Substitution energy and change in volume per atom of indium-doped crystals

For 14 indium-doped crystals, the substitution energy and change in volume per atom were calculated with r2SCAN using VASP, and the results are collected in the table.

```
crystal     crystal structure                      defect  substitution energy (eV)  change in volume (%)
Zn3SeS2                  P3m1  In-doped, cell of 36 atoms                       2.0                 2.359
SiGeSn2O8                Cmmm  In-doped, cell of 48 atoms                       1.8                 2.290
Ru4Si3Ge                   R3  In-doped, cell of 32 atoms                       1.4                 1.518
Si7Ge2C3                   Cm  In-doped, cell of 36 atoms                       1.3                 1.054
SrZn2P2                 P-3m1  In-doped, cell of 30 atoms                       1.3                 2.027
VAl3                   I4/mmm  In-doped, cell of 36 atoms                       1.2                 1.458
Si3Ge2                   R-3m  In-doped, cell of 30 atoms                       0.9                 1.491
Mo                        bcc  In-doped, cell of 32 atoms                       0.8                 0.785
Rb2SnBr6                Fm-3m  In-doped, cell of 36 atoms                       0.8                −0.549
Nb3Sn                   Pm-3n  In-doped, cell of 32 atoms                       0.8                 0.032
NaCdSb                   Pnma  In-doped, cell of 24 atoms                       0.5                 0.742
SnPb3S4                P4/mmm  In-doped, cell of 32 atoms                       0.0                −0.494
ZnHgSn2Sb4                I-4  In-doped, cell of 32 atoms                      −0.2                −0.312
Li2ZnPd4Sn               R-3m  In-doped, cell of 32 atoms                      −0.2                 1.839
```

The substitution energy and the change in volume per atom mostly rose together: crystals with a higher substitution energy generally showed a larger change in volume per atom. The tendency did not hold for In-doped Mo and In-doped Li2ZnPd4Sn. Although the substitution energy of In-doped Mo was higher (0.8 eV, compared with −0.2 eV), its change in volume per atom came out smaller (0.785 %, compared with 1.839 %). In this set, the change in volume per atom was largest for In-doped Zn3SeS2, with 2.359 %, and smallest for In-doped Rb2SnBr6, with −0.549 %. The defect energies were for neutral defects, with atoms added or removed by exchange with the pure elements.